# The maximum atomic spin moments of crystals of two elements

Calculations with vdW-DF-C09 in SIESTA give the maximum atomic spin moments of the 15 crystals of two elements collected in the table. Note the difference in kind: the mean atomic mass comes from the formula, not from the calculations.

| crystal | mean atomic mass (u) | max. spin moment of an atom (μB) |
|---|---|---|
| TiCl3 (P-31m) | 39 | 0.91 |
| Ni4N (Pm-3m) | 50 | 0.62 |
| FePt (R-3m) | 125 | 2.88 |
| NiCl2 (R-3m) | 43 | 1.42 |
| FeBr2 (rutile) | 72 | 3.46 |
| Ni3Pt (Cu3Au type) | 93 | 0.67 |
| NiPt3 (Cu3Au type) | 161 | 0.73 |
| VTe2 (CdI2 type) | 102 | 1.12 |
| CrSb2 (Pnnm) | 99 | 2.04 |
| CoPt (P4/mmm) | 127 | 1.79 |
| NiPt (WC type) | 127 | 0.80 |
| CoMo3 (P4/mmm) | 87 | 1.18 |
| CrBr2 (rutile) | 71 | 3.74 |
| Mn5Si3 (P6_3/mcm) | 45 | 0.01 |
| MnBr2 (rutile) | 72 | 4.51 |

Ordering the crystals by maximum atomic spin moment does not bring any evident order to their mean atomic mass. Of all the crystals listed, MnBr2 has the largest maximum atomic spin moment (4.51 μB) and Mn5Si3 the smallest (0.01 μB).